**Results for crystals that contain zirconium, formation energy and volume per atom**

I calculated the formation energy and volume per atom of 14 crystals that contain zirconium with SevenNet-0 in SevenNet 0.13.0. The results are in the table. The mean atomic mass is not an output of the calculations but is fixed by the formula.

| crystal | structure | mean atomic mass (u) | formation energy (eV/atom) | volume per atom (Å³) |
|---|---|---|---|---|
| ZrNbW2C4 | C2/m | 75.0 | -0.3445 | 11.30 |
| Zr4WC5 | R-3m | 60.9 | -0.6957 | 12.54 |
| ZrTi2C3 | P-3m1 | 37.2 | -0.8423 | 11.22 |
| Zr3HfC4 | Pm-3m | 62.5 | -0.8928 | 13.02 |
| ZrHf6MoN4 | Imm2 | 109.5 | -1.1350 | 15.24 |
| ZrTaN2 | P4/mmm | 75.0 | -1.3164 | 11.56 |
| ZrTiPb2O6 | P4mm | 64.9 | -2.4101 | 14.37 |
| Zr2HfGeO8 | Amm2 | 46.8 | -2.8575 | 11.49 |
| ZrSi3O8 | C2 | 25.3 | -2.8938 | 18.95 |
| ZrSiO4 | Fmmm | 30.6 | -2.9325 | 24.58 |
| ZrTi3O8 | Pmmm | 30.2 | -3.0899 | 11.39 |
| ZrTi3O8 | Immm | 30.2 | -3.1064 | 11.37 |
| Zr2HfTiO8 | R3m | 44.7 | -3.2373 | 10.78 |
| SrSc2ZrO6 | R32 | 36.5 | -3.2503 | 12.98 |

The volume per atom is largest for ZrSiO4 (24.58 Å³) and smallest for Zr2HfTiO8 (10.78 Å³). For this set, the volume per atom and the formation energy appear unrelated.